Listed are 10 crystals of three elements with their density and minimum optical phonon frequency, all calculated with PET-OMAD-S as implemented in UPET.

```
crystal,structure,density (g/cm³),min. optical phonon at Γ (cm⁻¹)
NaAlS2,I-42d,2.122,92
Al8AsP7,R3m,2.539,44
CaLiAs,P-62m,3.325,120
TiWO5,I4mm,4.255,-181
ZrSn3Te8,R-3m,6.613,12
Zr2Al3Tl3,P-4m2,9.011,62
MgHf2Nb,Pmm2,9.748,66
TaAgN2,R-3m,10.786,-126
HfTa3Si4,Pm,11.222,112
Ta4VC5,R-3m,13.185,82
```

Sorting by minimum optical phonon frequency does not bring the densities into any clear order. CaLiAs has the highest minimum optical phonon frequency in the table (120 cm⁻¹), and TiWO5 has the lowest minimum optical phonon frequency (-181 cm⁻¹). Imaginary phonon frequencies appear in this table with a negative sign. A structure with such frequencies is not stable in this form.